# Crystals of space group P-43m: maximum zone-centre phonon frequency without LO shift, minimum optical phonon frequency and mean nearest-neighbour distance

The following table gathers 13 crystals of space group P-43m, together with their maximum zone-centre phonon frequency without LO shift, minimum optical phonon frequency and mean nearest-neighbour distance as calculated at the PET-OMat-S level in UPET.

```
crystal	max. phonon at Γ, no LO shift (cm⁻¹)	min. optical phonon at Γ (cm⁻¹)	mean nearest-neighbour distance (Å)
Ca4GeBr4	211.5	45.42	2.95
V4W4Si3Sn	263.4	-121.56	2.56
Zn4Se3S	267.8	72.64	2.42
Ti3SiGe4	308.8	-53.31	2.47
Co4Mo4SiGe3	332.5	125.35	2.42
Nb4Co4SiGe3	334.1	135.06	2.46
AlIn3P4	380.5	64.18	2.47
Al4PN3	560.7	231.29	2.00
Y3GaN4	569.4	141.84	2.14
Ge5C3	594.1	135.65	2.10
Ga3InN4	630.1	147.23	2.01
ZrHf3O8	711.8	-132.02	2.10
Cu4OsN4	767.2	-104.65	1.97
```

Of all the crystals here, Ca4GeBr4 has the largest mean nearest-neighbour distance (2.95 Å), while Cu4OsN4 has the smallest (1.97 Å). There is a general tendency in the table for the maximum zone-centre phonon frequency without LO shift to decrease as the mean nearest-neighbour distance increases.

Contrary to this tendency, AlIn3P4 has a larger mean nearest-neighbour distance than Zn4Se3S (2.47 Å against 2.42 Å), while its maximum zone-centre phonon frequency without LO shift is higher (380.5 cm⁻¹ against 267.8 cm⁻¹). Compare also ZrHf3O8 with Al4PN3. Although ZrHf3O8 has the larger mean nearest-neighbour distance, 2.10 Å as opposed to 2.00 Å, the maximum zone-centre phonon frequency without LO shift of ZrHf3O8 is higher: 711.8 cm⁻¹ against 560.7 cm⁻¹ for Al4PN3. Where the table gives a negative phonon frequency, the frequency is in fact imaginary, and we take this as a sign that the structure is not stable as it stands.